We calculated the surface energy, mean nearest-neighbour distance and band gap of 12 films that contain cadmium with LDA. The calculations were run in CP2K. The results are in the table.

\begin{tabular}{lrrrrr}
\hline
crystal & crystal structure & film & surface energy (J/m²) & mean nearest-neighbour distance (Å) & band gap (eV) \\
\hline
Cd2HgTe2Se(11-20) & P3m1 & 6.7 Å & 0.3 & 2.68 & 1.3 \\
Cd2TeSe(11-20) & P3m1 & 4.5 Å & 0.3 & 2.60 & 2.3 \\
CdCN2(10-10) & R-3m & 6.1 Å & 0.9 & 1.45 & 0.6 \\
Cd2SeS(11-20) & P3m1 & 6.3 Å & 0.5 & 2.49 & 1.9 \\
CdSe(110) & zinc blende & 4.3 Å & 0.4 & 2.55 & 1.9 \\
ZnCdSe2(010) & Pmc2\_1 & 14.4 Å & 0.4 & 2.47 & 1.2 \\
CdGeO3(11-20) & R-3c & 7.9 Å & 1.1 & 1.91 & 1.1 \\
CdCl2(001) & Pnnm & 3.9 Å & 0.2 & 2.49 & 3.3 \\
ZnCdTe2(11-20) & P3m1 & 8.8 Å & 0.3 & 2.62 & 1.9 \\
CdO(001) & rock salt & 7.1 Å & 0.9 & 2.33 & 0.0 \\
CdAg(110) & CsCl type & 7.0 Å & 1.0 & 2.83 & 0.0 \\
CdGeAs2(110) & I-42d & 8.4 Å & 0.7 & 2.44 & 0.6 \\
\hline
\end{tabular}

Crystals with a higher surface energy mostly have a smaller band gap. This is a trend, not a strict rule. CdGeO3(11-20) does not fit the trend when compared with CdO(001). It has the higher surface energy of the two (1.1 J/m² and 0.9 J/m²). However, its band gap is larger (1.1 eV and 0.0 eV).